Table of effective electron mass, minimum direct gap, effective hole mass and density for crystals that contain zinc

For each of 17 crystals that contain zinc, the table gives effective electron mass, minimum direct gap, effective hole mass and density. The values come from calculations with LAK, carried out in VASP 6.6.1.

```
crystal      structure  electron mass (mₑ)  minimum direct gap (eV)  hole mass (mₑ)  density (g/cm³)
ScZnInO4           R3m                 0.3                      2.4           2.014            5.258
ZnGe2O3           C2/m                 0.9                      2.7           1.419            5.065
BaZnNF          P4/nmm                 0.3                      2.1           0.964            5.912
HfZnP2             R3m                 0.9                      2.0           0.602            5.381
BaZnPF          P4/nmm                 0.3                      1.1           0.568            5.007
MgZn3S4           Pmm2                 0.2                      3.3           0.518            3.460
ZnS             P6_3mc                 0.2                      3.0           0.484            3.978
BaZnAsF         P4/nmm                 0.2                      0.8           0.467            5.548
MgZn2SeS2         P3m1                 0.2                      2.6           0.459            3.713
MgZnSe2          P-4m2                 0.2                      2.7           0.452            4.087
ZnS        zinc blende                 0.2                      3.0           0.441            3.958
ZnGa2SnN4           Pm                 0.1                      0.8           0.421            6.121
MgZnSe2            R3m                 0.2                      2.5           0.419            4.085
Zn2SeS           P-4m2                 0.2                      2.4           0.412            4.574
Zn2TeSe           P3m1                 0.1                      1.2           0.294            5.208
MgZn3Te4          Pmm2                 0.1                      2.0           0.288            4.856
CsZnP            P-6m2                 0.2                      1.2           0.285            4.306
```

- The effective hole mass is largest for ScZnInO4 (2.014 mₑ) and smallest for CsZnP (0.285 mₑ).
- The table shows a tendency for the effective hole mass to be larger in crystals whose effective electron mass is larger.
- Against the trend, CsZnP, although its effective electron mass (0.2 mₑ) is larger than that of ZnGa2SnN4 (0.1 mₑ), has an effective hole mass of 0.285 mₑ, which is smaller than the 0.421 mₑ of ZnGa2SnN4.